Substitution energy, change in volume per atom and density of states near the Fermi level of lutetium-doped crystals

Calculations with PBEsol in the unnamed code were performed for 13 lutetium-doped crystals, and the resulting substitution energy, change in volume per atom and density of states near the Fermi level are collected in the table below.

| crystal | crystal structure | defect | substitution energy (eV) | change in volume (%) | DOS within 0.4 eV of the Fermi level (states/eV per atom) |
|---|---|---|---|---|---|
| Ru | hcp | Lu-doped, cell of 36 atoms | 0.9 | 1.626 | 0.844 |
| ScB2 | P6/mmm | Lu-doped, cell of 54 atoms | 0.5 | 0.604 | 0.297 |
| YB4 | P4/mbm | Lu-doped, cell of 40 atoms | 0.4 | −0.438 | 0.115 |
| ScZr3Co8 | R3m | Lu-doped, cell of 48 atoms | 0.4 | 0.419 | 1.246 |
| YGe3 | Cmcm | Lu-doped, cell of 32 atoms | 0.3 | −0.592 | 0.328 |
| YAlRu3Si | P-6m2 | Lu-doped, cell of 36 atoms | 0.2 | −0.242 | 0.923 |
| ThTiB4 | Cmmm | Lu-doped, cell of 24 atoms | 0.2 | −2.397 | 0.359 |
| YC2 | I4/mmm | Lu-doped, cell of 24 atoms | 0.2 | −1.054 | 0.251 |
| LaInPd2 | P6_3/mmc | Lu-doped, cell of 32 atoms | 0.0 | −1.375 | 0.526 |
| MoP | WC type | Lu-doped, cell of 36 atoms | 0.0 | 1.727 | 0.416 |
| GdCo5 | P6/mmm | Lu-doped, cell of 36 atoms | −0.3 | −0.477 | 1.462 |
| ThPt2 | cubic Laves | Lu-doped, cell of 24 atoms | −0.5 | −0.957 | 0.657 |
| MoN | P6_3/mmc | Lu-doped, cell of 32 atoms | −1.8 | 1.461 | 0.402 |

In this set, the change in volume per atom is largest for Lu-doped MoP and smallest for Lu-doped ThTiB4, with values of 1.727 % and −2.397 %. The change in volume per atom and the substitution energy do not appear to be related in any clear way here. Only neutral defects were considered, and the pure elements were taken as the source and sink of the exchanged atoms.